Using VASP with r2SCAN, we obtained the minimum direct gap and volume per atom of 13 crystals that contain niobium, listed in the table below.

```json
[
  {"crystal": "Nb2SnO6 (P-3m1)", "minimum direct gap (eV)": 1.46, "volume per atom (Å³)": 11.4},
  {"crystal": "YNbSiGeO8 (I-4m2)", "minimum direct gap (eV)": 3.46, "volume per atom (Å³)": 11.5},
  {"crystal": "NbSi2BiO8 (I-4m2)", "minimum direct gap (eV)": 1.21, "volume per atom (Å³)": 11.6},
  {"crystal": "Ta3NbO10 (P1)", "minimum direct gap (eV)": 3.56, "volume per atom (Å³)": 12.0},
  {"crystal": "LiNbO3 (cubic perovskite)", "minimum direct gap (eV)": 2.95, "volume per atom (Å³)": 12.2},
  {"crystal": "Ta2Nb4O15 (Cm)", "minimum direct gap (eV)": 3.20, "volume per atom (Å³)": 12.9},
  {"crystal": "NaCaHfNbO6 (F-43m)", "minimum direct gap (eV)": 3.02, "volume per atom (Å³)": 12.9},
  {"crystal": "RbKNb2O6 (P4/mmm)", "minimum direct gap (eV)": 1.92, "volume per atom (Å³)": 13.0},
  {"crystal": "Ba2ScNbO6 (P4/mmm)", "minimum direct gap (eV)": 1.05, "volume per atom (Å³)": 14.1},
  {"crystal": "NbO2F (P4/mmm)", "minimum direct gap (eV)": 2.43, "volume per atom (Å³)": 15.2},
  {"crystal": "Ba3Nb2PbO9 (P6_3/mmc)", "minimum direct gap (eV)": 3.24, "volume per atom (Å³)": 16.8},
  {"crystal": "YNbO4 (Imm2)", "minimum direct gap (eV)": 4.51, "volume per atom (Å³)": 21.9},
  {"crystal": "TaNbS5 (P2_1/m)", "minimum direct gap (eV)": 1.24, "volume per atom (Å³)": 29.0}
]
```

In these data, the volume per atom does not follow the minimum direct gap in any clear way. The volume per atom is largest for TaNbS5 at 29.0 Å³ and smallest for Nb2SnO6 at 11.4 Å³.